The lattice parameter a and density of 7 crystals of the NiAs type are given below. Each value is a calculated result. The calculations used LDA in the unnamed plane-wave code.

| crystal | a (Å) | density (g/cm³) |
|---|---|---|
| TaN | 2.87 | 15.6 |
| NbTe | 3.59 | 8.9 |
| CoAs | 3.48 | 8.6 |
| NbSe | 3.36 | 8.4 |
| NbS | 3.24 | 7.0 |
| MgTe | 4.14 | 5.0 |
| TiS | 3.18 | 4.8 |

There is no clear trend of the lattice parameter a with the density in this table. MgTe has the largest lattice parameter a in the table, at 4.14 Å. TaN has the smallest, at 2.87 Å. Only one element differs along NbS 3.24 Å, NbSe 3.36 Å, NbTe 3.59 Å. It moves down the periodic table within its group. The lattice parameter a goes up each time. LDA usually gives volumes slightly smaller than measured. Its densities are therefore slightly too high.